Calculated values of the surface energy and mean nearest-neighbour distance follow for 8 films that contain nickel. The method is MACE-MPA-0, and the program is MACE.

```
crystal        crystal structure    film  surface energy (J/m²)  mean nearest-neighbour distance (Å)
TaNiB2(001)                 Pnma  12.2 Å                   2.95                               1.9855
TiNiSi(001)                 Pnma   7.0 Å                   2.46                               2.3725
FeCo2Ni3(110)               P4mm   3.5 Å                   2.25                               2.3856
NiCu(10-10)                 R-3m   5.7 Å                   1.94                               2.4455
AlNi(10-10)                 R-3m   3.9 Å                   1.62                               2.4019
Co2NiSi6(100)               Immm   3.8 Å                   1.52                               2.3034
In2Ni3Au(100)               I4mm   3.9 Å                   1.01                               2.4885
KNi2Se2(100)              I4/mmm   3.9 Å                   0.20                               2.4697
```

The mean nearest-neighbour distance ranges from 1.9855 Å for TaNiB2(001) to 2.4885 Å for In2Ni3Au(100). A larger mean nearest-neighbour distance generally goes with a lower surface energy. An exception: FeCo2Ni3(110), with a larger mean nearest-neighbour distance than Co2NiSi6(100) (2.3856 Å against 2.3034 Å), has a surface energy of 2.25 J/m², which is higher than the 1.52 J/m² of Co2NiSi6(100).